For 8 crystals of space group P2_1, we calculated the mean nearest-neighbour distance and band gap with PBEsol in VASP 6.6.1, and the results are listed in the table. The mean atomic mass in the table is not a calculated result. It follows directly from the chemical formula.

```
crystal    mean nearest-neighbour distance (Å)  mean atomic mass (u)  band gap (eV)
AlNO4                                     1.43                    17            5.5
MgZnSi2N4                                 1.82                    25            3.7
AlGaIn2N4                                 1.96                    48            0.8
NbInTe2O2                                 2.27                    82            0.4
TiMnSi2                                   2.36                    40            0.0
Cr2AlAs                                   2.37                    51            0.0
NiPtSiGe                                  2.40                    89            0.0
SiGe                                      2.41                    50            0.7
```

As a rule, the crystals with a larger band gap have a smaller mean nearest-neighbour distance, though the rule is not strict. A counterexample is SiGe, which has a larger band gap than TiMnSi2 (0.7 eV against 0.0 eV) and still a mean nearest-neighbour distance that is larger (2.41 Å against 2.36 Å). It helps to group the crystals. Those that contain nitrogen, 3 in all, have a mean band gap of 3.3 eV, while the others come to 0.2 eV.